Mean nearest-neighbour distance and formation energy across crystals that contain copper

Calculations with PBEsol in GPAW 26.7.0 supplied the mean nearest-neighbour distance and formation energy shown for the 14 crystals that contain copper in this table. The mean atomic mass needs no calculation of this kind, since it is fixed by the formula of each crystal.

| crystal | structure | mean nearest-neighbour distance (Å) | formation energy (eV/atom) | mean atomic mass (u) |
|---|---|---|---|---|
| TiCu2HgS4 | I-42m | 2.3136 | −0.6254 | 63 |
| SrCu2Ge2 | I4/mmm | 2.6135 | −0.4082 | 72 |
| CsCu2Br3 | Cmcm | 2.6270 | −0.9077 | 83 |
| AlCuMo2S8 | P2 | 2.3169 | −0.4865 | 45 |
| GaCuTeSe | I2_12_12_1 | 2.4579 | −0.3370 | 85 |
| ZrCu | Cmcm | 2.6186 | −0.1485 | 77 |
| Nb4Cu3Ir | P4/mmm | 2.7302 | −0.0950 | 94 |
| Mg2Cu4Se3S3 | P3m1 | 2.3217 | −0.4532 | 53 |
| Cu9Pt2Rh | P4/mmm | 2.5845 | −0.0622 | 89 |
| AlCu3 | Pmmn | 2.5621 | −0.2041 | 54 |
| Ba2CuWSe6 | I4/m | 2.6326 | −0.8445 | 100 |
| Al5Cu3Ir | Imm2 | 2.4687 | −0.2102 | 58 |
| Al5Cu4Rh3 | Cmm2 | 2.4247 | −0.2265 | 58 |
| Cu8Si3Ge | I4mm | 2.3882 | −0.0025 | 55 |

As a rule, though with exceptions, a crystal whose mean atomic mass is higher also has a larger mean nearest-neighbour distance. Compare TiCu2HgS4 with AlCu3. The former has the higher mean atomic mass, 63 u against 54 u, but its mean nearest-neighbour distance is smaller, 2.3136 Å against 2.5621 Å. At 2.7302 Å, the mean nearest-neighbour distance of Nb4Cu3Ir is the largest listed, whereas that of TiCu2HgS4, at 2.3136 Å, is the smallest.